The formation energy, effective electron mass and effective hole mass of crystals that contain zinc

For 18 crystals that contain zinc, the formation energy, effective electron mass and effective hole mass were calculated with PBEsol, using GPAW 26.7.0. The table collects the results. The mean atomic mass in the table follows from the formula alone and needs no calculation.

\begin{tabular}{lrrrr}
\hline
crystal & formation energy (eV/atom) & electron mass (mₑ) & mean atomic mass (u) & hole mass (mₑ) \\
\hline
Mg2Zn2SiGeO8 (Imm2) & -2.18 & 0.301 & 29.15 & 1.155 \\
Mg3Zn2CdO6 (P1) & -1.97 & 0.255 & 34.34 & 0.937 \\
Mg2ZnCdSO3 (Pm) & -1.69 & 0.223 & 38.31 & 0.523 \\
ZnAlNO (Pmc2\_1) & -1.51 & 0.252 & 30.59 & 0.960 \\
ZnAl2S4 (spinel) & -1.08 & 0.409 & 35.37 & 0.598 \\
ZnCdSe2O6 (P2\_1/c) & -1.05 & 0.647 & 43.17 & 2.383 \\
Mg3Zn3Se5S (P3m1) & -0.94 & 0.156 & 58.00 & 0.433 \\
MgZnCd2S4 (I-4) & -0.88 & 0.173 & 55.34 & 0.401 \\
MgZn2CdSe3S (Cm) & -0.81 & 0.121 & 67.06 & 0.313 \\
MgZn3Se4 (Cm) & -0.79 & 0.114 & 67.04 & 0.317 \\
MgZnCd2TeS3 (P1) & -0.76 & 0.146 & 67.29 & 0.322 \\
Zn6Cd2SeS7 (P3m1) & -0.74 & 0.150 & 57.53 & 0.505 \\
MgZn4CdSe6 (C2) & -0.73 & 0.102 & 72.67 & 0.250 \\
ZnIn2S4 (P-42m) & -0.66 & 0.175 & 60.47 & 0.407 \\
Zn2TeS (P-4m2) & -0.55 & 0.124 & 72.60 & 0.231 \\
Zn3CdTe2Se2 (Cmm2) & -0.49 & 0.076 & 90.21 & 0.179 \\
ZnTe (P6\_3mc) & -0.40 & 0.087 & 96.49 & 0.202 \\
Zn2BeHgTe4 (I-42m) & -0.31 & 0.093 & 106.35 & 0.176 \\
\hline
\end{tabular}

- Of all entries, Zn2BeHgTe4 shows the highest formation energy and Mg2Zn2SiGeO8 the lowest formation energy.
- There is a tendency for the mean atomic mass to be higher in crystals whose formation energy is higher.
- The tendency does not hold for Zn6Cd2SeS7 and MgZn2CdSe3S. The formation energy of Zn6Cd2SeS7 is higher (−0.74 eV/atom against −0.81 eV/atom), but its mean atomic mass is lower (57.53 u against 67.06 u).
- ZnIn2S4 and MgZnCd2TeS3 also break the trend. The formation energy of ZnIn2S4 is higher (−0.66 eV/atom vs. −0.76 eV/atom), but its mean atomic mass is lower (60.47 u vs. 67.29 u).
- A mean formation energy of −1.68 eV/atom holds for the 5 crystals that contain oxygen, against −0.70 eV/atom for the rest.

Not all of these crystals are necessarily accessible. Calculations like these cannot decide that, and some structures exist only on paper.